# Computed formation energy and volume per atom in crystals that contain zirconium

Below are 9 crystals that contain zirconium. Their formation energy and volume per atom come from revPBE calculations run in Quantum ESPRESSO 7.5. The column for mean atomic mass is taken from the formula alone.

```
crystal     structure  formation energy (eV/atom)  volume per atom (Å³)  mean atomic mass (u)
ZrO2         P4_2/nmc                      -3.238                  11.8                 41.07
ZrN         rock salt                      -1.608                  12.2                 52.62
ZrRu        CsCl type                      -0.650                  17.7                 96.15
ZrS         rock salt                      -1.296                  18.1                 61.64
Zr6SiSnB          P-6                      -0.534                  20.1                 78.33
Zr3Hf      Cu3Au type                       0.047                  23.5                113.04
ZrHfC2         P4/mmm                      -0.947                  12.9                 73.43
ZrC         rock salt                      -0.915                  13.2                 51.62
ZrNiRuSi2       I-4m2                      -0.768                  14.8                 61.43
```

Of the crystals in the table, Zr3Hf has the largest volume per atom, 23.5 Å³, and ZrO2 the smallest, 11.8 Å³. As a tendency, the crystals with the larger volumes per atom are also those with the higher formation energies, with some exceptions. Compare ZrS and ZrC: the volume per atom is 18.1 Å³ for ZrS and 13.2 Å³ for ZrC, while the formation energy is -1.296 eV/atom and -0.915 eV/atom. So here the larger volume per atom goes with the lower formation energy.